The minimum direct gap and effective hole mass of the 6 crystals of space group P4/mmm in the following table are calculated values, obtained with vdW-DF-cx as implemented in SIESTA. The geometries were taken from an earlier relaxation with PBE. The mean atomic mass needs no calculation of the crystal and is obtained from the formula alone.

| crystal | minimum direct gap (eV) | hole mass (mₑ) | mean atomic mass (u) |
|---|---|---|---|
| CsRbGe2Br6 | 0.669 | 0.1 | 84.3 |
| CsRbSn2Br6 | 0.666 | 0.1 | 93.5 |
| Cs2SnPbCl6 | 1.421 | 0.2 | 80.4 |
| CsRbPb2Br6 | 1.751 | 0.2 | 111.2 |
| LaYAl2O6 | 3.208 | 1.3 | 37.8 |
| LiMg6GaO8 | 2.833 | 1.4 | 21.9 |

A mean effective hole mass of 0.1 mₑ is found for the 3 crystals that contain bromine, against 1.0 mₑ for all other entries. There is a general tendency for the effective hole mass to be larger in crystals whose minimum direct gap is larger. The tendency does not hold for every pair. LaYAl2O6 has the larger minimum direct gap (3.208 eV against 2.833 eV for LiMg6GaO8), yet its effective hole mass of 1.3 mₑ is smaller than that of LiMg6GaO8, at 1.4 mₑ. It should be kept in mind that calculations like these leave open whether all of the crystals can be made, as some exist only on paper.